Using FLEUR MaX-R8.1 with LDA, the Fermi velocity, degree of spin polarisation near the Fermi level and density of states near the Fermi level were calculated for 16 crystals that contain nickel. The table shows the results. Structures were not relaxed with the method used here but earlier, with PBEsol.

```
crystal                mean Fermi velocity (×10⁵ m/s)  degree of spin polarisation (%)  DOS within 0.2 eV of the Fermi level (states/eV per atom)
FeNiPt (P3m1)                                     3.8                               52                                                      0.911
Fe2NiPd (Pmm2)                                    2.8                               57                                                      0.913
NiAg (R-3m)                                       3.2                               43                                                      1.000
CoNiCu (P3m1)                                     2.9                               66                                                      1.067
CoNiPd2 (Pmm2)                                    2.9                               71                                                      1.098
Fe2CoNi (P4/mmm)                                  2.2                               75                                                      1.256
NiAg (P4/mmm)                                     2.8                               37                                                      1.267
CoNiPd2 (P3m1)                                    2.8                               66                                                      1.271
AlCoNi (I4mm)                                     2.0                               43                                                      1.327
Co2NiCu (P4/mmm)                                  2.4                               73                                                      1.375
Ni3Ag (Cmmm)                                      2.1                               70                                                      1.526
Co2NiRu (Cm)                                      2.3                                9                                                      1.565
MnCoNi2 (P2/m)                                    2.2                                6                                                      1.619
AlCoNi (half-Heusler)                             1.6                               69                                                      1.676
Ni2Pd (P-3m1)                                     2.5                               75                                                      1.733
NiPd (P-3m1)                                      2.0                               72                                                      2.007
```

With almost equal density of states near the Fermi level, 1.267 states/eV per atom for NiAg (P4/mmm) and 1.271 states/eV per atom for CoNiPd2 (P3m1), the two crystals still differ clearly in degree of spin polarisation near the Fermi level, 37 % against 66 %. No clear connection between density of states near the Fermi level and degree of spin polarisation near the Fermi level appears among the crystals listed.